# The distance to the site's neighbours and change in volume per atom of point defects in crystals that contain oxygen

For 16 point defects in crystals that contain oxygen, the distance to the site's neighbours and change in volume per atom were calculated with PET-MAD-S 1.6 using UPET 0.3.1, and the results are gathered in the following table.

| crystal | crystal structure | defect | mean distance to neighbours (Å) | change in volume (%) |
|---|---|---|---|---|
| IrO2 | rutile | 12.5% C | 1.949 | 1.1 |
| CdSnO3 | C2/m | 25% Sb | 2.040 | 1.4 |
| BaSnO3 | cubic perovskite | Sb-doped, cell of 40 atoms | 2.005 | 0.0 |
| Ti4O5 | I4/m | W-doped, cell of 36 atoms | 2.111 | 0.7 |
| WGeO5 | Pmma | Nb-doped, cell of 28 atoms | 2.050 | 1.0 |
| Ga4SnO8 | C2/m | Pb-doped, cell of 26 atoms | 2.100 | 3.5 |
| AgO | P4_2/mmc | 6.25% N | 2.084 | -0.5 |
| Ba2ZrTaO6 | P4/mmm | K-doped, cell of 30 atoms | 2.955 | -0.9 |
| RhO2 | P4_2/mnm | Sb-doped, cell of 24 atoms | 1.973 | 1.7 |
| MgZn2O3 | I-4m2 | Al-doped, −2.4% biaxial strain in the (001) plane, cell of 30 atoms | 1.789 | -1.2 |
| WO3 | Im-3 | Nb-doped, cell of 32 atoms | 1.946 | 4.4 |
| SrTi2PbO6 | I4mm | Nb-doped, cell of 30 atoms | 1.974 | 0.1 |
| ReMoO6 | P4mm | 8.33% F | 2.043 | 1.3 |
| Sr2ScBiO6 | R-3 | Lu-doped, cell of 40 atoms | 2.271 | -0.3 |
| CsOs2O6 | Fd-3m | Ba-doped, cell of 36 atoms | 2.961 | -1.0 |
| Ag3AsO4 | P-43n | P-doped, cell of 32 atoms | 1.553 | -1.5 |

Within this set, Ba-doped CsOs2O6 has the largest distance to the site's neighbours, at 2.961 Å, whereas P-doped Ag3AsO4 has the smallest distance to the site's neighbours, at 1.553 Å. No clear relation between the distance to the site's neighbours and the change in volume per atom emerges from these results.